I calculated the minimum direct gaps of 13 crystals of four elements with G0W0@PBE in VASP and list the results in the table below. For the crystal structures, I relied on a prior relaxation performed with PBE. The mean atomic mass is taken from the formula of each crystal and does not come from the computations.

| crystal | mean atomic mass (u) | minimum direct gap (eV) |
|---|---|---|
| KNaGeF6 (F-43m) | 27.6 | 10.4 |
| ScGa2BiO6 (R3) | 48.9 | 4.3 |
| Sr2ZrTiO6 (I4/m) | 41.0 | 4.2 |
| KLiNb2O6 (R3) | 32.8 | 4.2 |
| PbSbAsO6 (P312) | 55.5 | 4.1 |
| SrTiAl2O6 (I-42m) | 28.5 | 3.1 |
| Ba2ScTaO6 (Pmm2) | 59.7 | 3.0 |
| BaSrSO (P4/mmm) | 68.3 | 2.9 |
| Mg2ZrTiS6 (R3) | 38.0 | 2.5 |
| K6IBrO2 (P4/mmm) | 47.3 | 2.0 |
| AlAuAsI (R3m) | 106.4 | 1.7 |
| BaPbAsI (Pmm2) | 136.6 | 1.7 |
| GaIn2AsP2 (Imm2) | 72.7 | 0.7 |

Of all entries, KNaGeF6 has the largest minimum direct gap (10.4 eV) and GaIn2AsP2 the smallest (0.7 eV). I observe a tendency for the minimum direct gap to decrease as the mean atomic mass increases, with some exceptions.

Compare ScGa2BiO6 and SrTiAl2O6. The mean atomic mass of ScGa2BiO6 is higher (48.9 u against 28.5 u), but its minimum direct gap is larger (4.3 eV against 3.1 eV), contrary to the tendency. PbSbAsO6 and Mg2ZrTiS6 form a further counterexample. Here PbSbAsO6 has the higher mean atomic mass, 55.5 u compared with 38.0 u for Mg2ZrTiS6, whereas its minimum direct gap, 4.1 eV, is larger than the 2.5 eV found for Mg2ZrTiS6. Averaged over the 3 crystals that contain potassium, the minimum direct gap is 5.5 eV. The remaining crystals average 2.8 eV.